The density of states near the Fermi level, mean nearest-neighbour distance and surface energy of 9 films with (010) faces are listed in the table below. All values were calculated at the PBE level with the unnamed code.

| crystal | crystal structure | film | DOS within 0.2 eV of the Fermi level (states/eV per atom) | mean nearest-neighbour distance (Å) | surface energy (J/m²) |
|---|---|---|---|---|---|
| Zr2NbMoC4(010) | C2/m | 6.4 Å | 0.424 | 2.1044 | 2.783 |
| TaNb2CN2(010) | Imm2 | 4.4 Å | 0.372 | 2.1363 | 1.243 |
| NiPdSiGe(010) | P2_1/m | 6.9 Å | 0.479 | 2.3151 | 1.317 |
| NiIrSi2(010) | Pmc2_1 | 11.9 Å | 0.351 | 2.3274 | 2.588 |
| NiPdGe2(010) | Pmn2_1 | 11.2 Å | 0.457 | 2.4423 | 1.367 |
| TiSi(010) | Pnma | 9.1 Å | 0.600 | 2.4611 | 1.904 |
| HfTiSi2(010) | Pmc2_1 | 15.4 Å | 0.624 | 2.5234 | 2.358 |
| WMoSi2Ge2(010) | Amm2 | 4.6 Å | 0.693 | 2.5475 | 1.804 |
| TiMo(010) | Cmmm | 16.4 Å | 1.198 | 2.6787 | 2.166 |

A tendency for the mean nearest-neighbour distance to be larger in crystals whose density of states near the Fermi level is higher can be seen in the table. An exception is found for Zr2NbMoC4(010) and NiIrSi2(010). The density of states near the Fermi level of Zr2NbMoC4(010) is higher (0.424 states/eV per atom against 0.351 states/eV per atom), yet its mean nearest-neighbour distance is smaller (2.1044 Å against 2.3274 Å). Among the crystals considered, TiMo(010) has the largest mean nearest-neighbour distance, at 2.6787 Å, while the smallest mean nearest-neighbour distance, 2.1044 Å, is obtained for Zr2NbMoC4(010).